# Computed mean nearest-neighbour distance and electron affinity for films with (001) faces

The table lists the mean nearest-neighbour distance and electron affinity of 18 films with (001) faces. All values come from calculations with PBE in CP2K.

| crystal | crystal structure | film | mean nearest-neighbour distance (Å) | electron affinity (eV) |
|---|---|---|---|---|
| ScTaO4(001) | P2/c | 10.3 Å | 1.9270 | 3.376 |
| GeSnO4(001) | P2/c | 10.1 Å | 1.8954 | 6.420 |
| Ti3S2O4(001) | – | 7 Å, S at the surface | 2.0194 | 5.654 |
| PbSe(001) | rock salt | 18.6 Å | 2.9314 | 3.646 |
| SiO2(001) | – | 9 Å, O at the surface | 1.6006 | 3.905 |
| Si5S2O8(001) | – | 9 Å, S at the surface | 1.6737 | 3.540 |
| TiGe2O6(001) | C2 | 17.6 Å | 1.7703 | 4.319 |
| SrSnO3(001) | Pnma | 5.8 Å | 2.1077 | 3.374 |
| ScAlO3(001) | Pnma | 5.0 Å | 1.8887 | 2.860 |
| TaNO(001) | P2_1/c | 10.3 Å | 1.9589 | 5.089 |
| CrO2(001) | – | 7 Å, O at the surface | 1.7764 | 6.442 |
| ZrSiO4(001) | I4_1/a | 8.0 Å | 1.7457 | 3.522 |
| MgO(001) | rock salt | 8.4 Å | 2.1233 | 1.566 |
| SnTe(001) | rock salt | 9.6 Å | 3.1214 | 3.966 |
| Hg(001) | bcc | 9.4 Å | 3.5042 | 4.253 |
| PtSnS(001) | P2_13 | 6.1 Å | 2.4225 | 4.622 |
| Sc2AlN3(001) | Immm | 9.2 Å | 2.0589 | 2.345 |
| AgCl(001) | rock salt | 11.2 Å | 2.7947 | 4.556 |

The electron affinity ranges from 1.566 eV for MgO(001) to 6.442 eV for CrO2(001). The mean nearest-neighbour distance and the electron affinity show no clear relation in this table. A mean electron affinity of 2.860 eV holds for the 3 crystals that contain scandium, against 4.325 eV for the rest.